Table of cohesive energies for crystals of three elements

The following table holds results for 11 crystals of three elements, namely their cohesive energies. These were computed with Hartree-Fock in VASP. The crystal structures used here were relaxed beforehand with r2SCAN+D3(BJ). Unlike the other columns, the mean atomic mass needs no calculation, since it is fixed by the formula alone.

| crystal | mean atomic mass (u) | cohesive energy (eV/atom) |
|---|---|---|
| PTeI (P3m1) | 95.16 | 0.021 |
| AsTeI (P3m1) | 109.81 | 0.156 |
| SbTeI (P3m1) | 125.42 | 0.409 |
| BiTeI (P3m1) | 154.49 | 0.577 |
| SnSeS (P2/m) | 76.58 | 1.547 |
| SiSeS (P2/m) | 46.37 | 1.913 |
| SiTeS (Ima2) | 62.58 | 2.051 |
| TeCO (R3m) | 51.87 | 2.306 |
| Si2TeS3 (Cm) | 46.66 | 2.354 |
| SeCO (R3m) | 35.66 | 2.598 |
| CSO (R3m) | 20.02 | 2.924 |

In this table, a higher cohesive energy mostly goes along with a lower mean atomic mass. This does not hold for BiTeI and PTeI. Although BiTeI has the higher cohesive energy of the two (0.577 eV/atom against 0.021 eV/atom), its mean atomic mass is higher, at 154.49 u against 95.16 u. The comparison of TeCO with SiSeS gives a further exception. Although TeCO reaches a higher cohesive energy of 2.306 eV/atom, compared with 1.913 eV/atom for SiSeS, its mean atomic mass (51.87 u) is higher than that of SiSeS (46.37 u). Of the crystals in the table, CSO has the highest cohesive energy, at 2.924 eV/atom, and PTeI has the lowest, at 0.021 eV/atom. The series PTeI 0.021 eV/atom, AsTeI 0.156 eV/atom, SbTeI 0.409 eV/atom, BiTeI 0.577 eV/atom differs only in one element, taken further down the same group each time. Along it, the cohesive energy increases at every step. Taken together, the 4 crystals in the table that contain iodine have a mean cohesive energy of 0.291 eV/atom. For the other crystals, the mean is 2.242 eV/atom.